Calculated c-axis product of resistivity and mean free path and lattice parameter a: crystals of space group R3m that contain carbon

The c-axis product of resistivity and mean free path and lattice parameter a in the following table are calculated values. They were obtained with r2SCAN in the unnamed code for 11 crystals of space group R3m that contain carbon.

```json
[
  {"crystal": "VWCN", "c-axis product of resistivity and mean free path (×10⁻¹⁶ Ω m²)": 30.77, "a (Å)": 3.02},
  {"crystal": "HfTaVC2", "c-axis product of resistivity and mean free path (×10⁻¹⁶ Ω m²)": 22.47, "a (Å)": 3.13},
  {"crystal": "TaNbCN", "c-axis product of resistivity and mean free path (×10⁻¹⁶ Ω m²)": 22.09, "a (Å)": 3.14},
  {"crystal": "Hf2CN", "c-axis product of resistivity and mean free path (×10⁻¹⁶ Ω m²)": 15.29, "a (Å)": 3.51},
  {"crystal": "Hf2PC", "c-axis product of resistivity and mean free path (×10⁻¹⁶ Ω m²)": 13.78, "a (Å)": 3.70},
  {"crystal": "Ti2CN", "c-axis product of resistivity and mean free path (×10⁻¹⁶ Ω m²)": 12.73, "a (Å)": 3.28},
  {"crystal": "HfWMoC2", "c-axis product of resistivity and mean free path (×10⁻¹⁶ Ω m²)": 10.43, "a (Å)": 3.16},
  {"crystal": "ZrNbC", "c-axis product of resistivity and mean free path (×10⁻¹⁶ Ω m²)": 8.81, "a (Å)": 3.24},
  {"crystal": "TiWMoC2", "c-axis product of resistivity and mean free path (×10⁻¹⁶ Ω m²)": 8.37, "a (Å)": 3.02},
  {"crystal": "TiNbC", "c-axis product of resistivity and mean free path (×10⁻¹⁶ Ω m²)": 8.24, "a (Å)": 3.11},
  {"crystal": "TiTaC", "c-axis product of resistivity and mean free path (×10⁻¹⁶ Ω m²)": 7.70, "a (Å)": 3.10}
]
```

The c-axis product of resistivity and mean free path ranges from 7.70 ×10⁻¹⁶ Ω m² for TiTaC to 30.77 ×10⁻¹⁶ Ω m² for VWCN. If you sort the crystals by c-axis product of resistivity and mean free path, the lattice parameter a column shows no clear pattern. Among the crystals in the table, 4 contain nitrogen. Their mean c-axis product of resistivity and mean free path is 20.22 ×10⁻¹⁶ Ω m², compared with 11.40 ×10⁻¹⁶ Ω m² for all others.